This table gathers calculated values of the maximum atomic spin moment and maximum shift of a host atom for 12 point defects in crystals that contain hydrogen. All of them come from PBE calculations run in VASP.

| crystal | crystal structure | defect | max. spin moment of an atom (μB) | max. shift of a host atom (Å) |
|---|---|---|---|---|
| CaH2 | Pnma | F interstitial, cell of 25 atoms | 0.07 | 2.806 |
| FeH4Cl2O2 | C2/m | O vacancy, cell of 35 atoms | 3.58 | 0.828 |
| LiH2N | I-4 | Li vacancy (14-fold site), cell of 31 atoms | 0.19 | 0.538 |
| K2HCl | R-3m | K vacancy, cell of 27 atoms | 0.07 | 0.372 |
| BaTiTe2H2 | Pmm2 | H vacancy (2-fold site), +0.75% biaxial strain in the (100) plane, cell of 23 atoms | 0.45 | 0.312 |
| KH3F4 | R-3c | F vacancy (next to 3 H), cell of 31 atoms | 0.07 | 0.266 |
| NiH2SO5 | C2/c | Ni interstitial, cell of 37 atoms | 1.50 | 0.223 |
| LaGdH6 | R-3m | Gd vacancy, cell of 31 atoms | 6.77 | 0.207 |
| LiMgH3 | R3c | Li-on-Mg antisite, cell of 70 atoms | 0.04 | 0.123 |
| ZrV2H2O6 | – | H vacancy, sheet, cell of 32 atoms | 0.86 | 0.098 |
| HfVH4 | R-3m | V vacancy, cell of 23 atoms | 0.48 | 0.076 |
| MgH2 | Pbcn | H vacancy, cell of 23 atoms | 0.04 | 0.051 |

Within this set of crystals, the maximum atomic spin moment does not depend on the maximum shift of a host atom in any evident manner. Looking at the maximum shift of a host atom column, the F interstitial in CaH2 stands at the top with 2.806 Å, whereas the H vacancy in MgH2, at 0.051 Å, has the smallest maximum shift of a host atom of the table.